We calculated the electron affinity and band gap of 9 films that contain oxygen. The method was r2SCAN, and the program was VASP. The results fill the table below. The atom positions and cell shapes come from an earlier relaxation with PBEsol.

```
crystal,crystal structure,film,electron affinity (eV),band gap (eV)
Hf2WO6(010),–,"8 Å, W at the surface",3.738,2.04
KLaTiO4(100),P4/nmm,3.8 Å,1.581,3.94
ZnO(110),rock salt,9.1 Å,4.801,0.46
HfO2(100),rutile,12.0 Å,3.487,4.57
KClO3(010),–,"11 Å, O at the surface",1.415,5.66
LaBiSe2O(101),P4/nmm,7.9 Å,4.101,0.27
CaO(001),rock salt,7.2 Å,0.886,3.34
NbGaO4(100),C2/m,6.0 Å,3.809,4.08
SnO2(110),rutile,10.1 Å,6.443,1.13
```

As a rule, the band gap goes down as the electron affinity goes up. It is a tendency, not a law. Not every crystal fits. HfO2(100) has a larger electron affinity than CaO(001), 3.487 eV against 0.886 eV. Yet its band gap is larger, 4.57 eV against 3.34 eV. KClO3(010) has the largest band gap in the table, at 5.66 eV. LaBiSe2O(101) has the smallest, at 0.27 eV.